## Computed density of states near the Fermi level, Fermi velocity and net spin moment per atom for crystals of space group P4/mmm

Computed with revPBE (FLEUR): density of states near the Fermi level, Fermi velocity and net spin moment per atom for 7 crystals of space group P4/mmm. The crystal structures used here were relaxed with PBEsol first.

```
crystal,DOS within 0.2 eV of the Fermi level (states/eV per atom),mean Fermi velocity (×10⁵ m/s),net moment per atom (μB)
NiCu2Ru,1.368,2.1,0.4
CoPd,1.181,3.2,1.1
FeNiPt2,0.793,3.7,1.2
ZrVN2,0.701,4.0,0.3
FePd,0.628,4.8,1.6
FePt,0.618,5.4,1.6
FeNi,0.614,4.8,1.6
```

For the 4 entries that contain iron, the net spin moment per atom averages 1.5 μB. The remaining ones average 0.6 μB. Where the net spin moment per atom is larger, the Fermi velocity is mostly higher as well. CoPd and ZrVN2 go against this: CoPd has the larger net spin moment per atom (1.1 μB vs 0.3 μB), yet its Fermi velocity is lower (3.2 ×10⁵ m/s vs 4.0 ×10⁵ m/s).